### Silicon-doped crystals that contain oxygen: distance to the site's neighbours and change in volume per atom

Listed here are 12 silicon-doped crystals that contain oxygen with their distance to the site's neighbours and change in volume per atom, calculated with PBEsol in VASP 6.6.1.

<table>
<tr><th>crystal</th><th>crystal structure</th><th>defect</th><th>mean distance to neighbours (Å)</th><th>change in volume (%)</th></tr>
<tr><td>BPO4</td><td>I-4</td><td>Si-doped, cell of 48 atoms</td><td>1.69</td><td>4.37</td></tr>
<tr><td>ScBO3</td><td>R-3c</td><td>Si-doped, cell of 40 atoms</td><td>1.65</td><td>0.99</td></tr>
<tr><td>NiO</td><td>R-3m</td><td>Si-doped, cell of 28 atoms</td><td>1.81</td><td>0.90</td></tr>
<tr><td>AlGa3O6</td><td>Cm</td><td>Si-doped, cell of 30 atoms</td><td>1.67</td><td>0.75</td></tr>
<tr><td>ScAl2GaO6</td><td>R3</td><td>Si-doped, cell of 40 atoms</td><td>1.84</td><td>0.28</td></tr>
<tr><td>AlInCdO4</td><td>R3m</td><td>Si-doped, cell of 28 atoms</td><td>1.77</td><td>-0.02</td></tr>
<tr><td>Mg2GeO4</td><td>spinel</td><td>Si-doped, cell of 56 atoms</td><td>1.68</td><td>-0.83</td></tr>
<tr><td>MgGeO3</td><td>Cm</td><td>Si-doped, cell of 30 atoms</td><td>1.85</td><td>-2.14</td></tr>
<tr><td>ZnCdSn2O6</td><td>R3</td><td>Si-doped, cell of 40 atoms</td><td>1.83</td><td>-2.31</td></tr>
<tr><td>HfO2</td><td>P2_1/c</td><td>Si-doped, cell of 24 atoms</td><td>2.02</td><td>-2.59</td></tr>
<tr><td>HfSnO4</td><td>Cmmm</td><td>Si-doped, cell of 24 atoms</td><td>1.86</td><td>-4.68</td></tr>
<tr><td>BiVO4</td><td>I4_1/a</td><td>Si-doped, cell of 24 atoms</td><td>2.13</td><td>-7.90</td></tr>
</table>

The distance to the site's neighbours tends to fall as the change in volume per atom rises. For Si-doped NiO and Si-doped Mg2GeO4 the order is not as expected. Si-doped NiO has a larger change in volume per atom (0.90 % against -0.83 %) and a larger distance to the site's neighbours (1.81 Å against 1.68 Å). Of all entries, Si-doped BiVO4 has the largest distance to the site's neighbours (2.13 Å). Si-doped ScBO3 has the smallest (1.65 Å).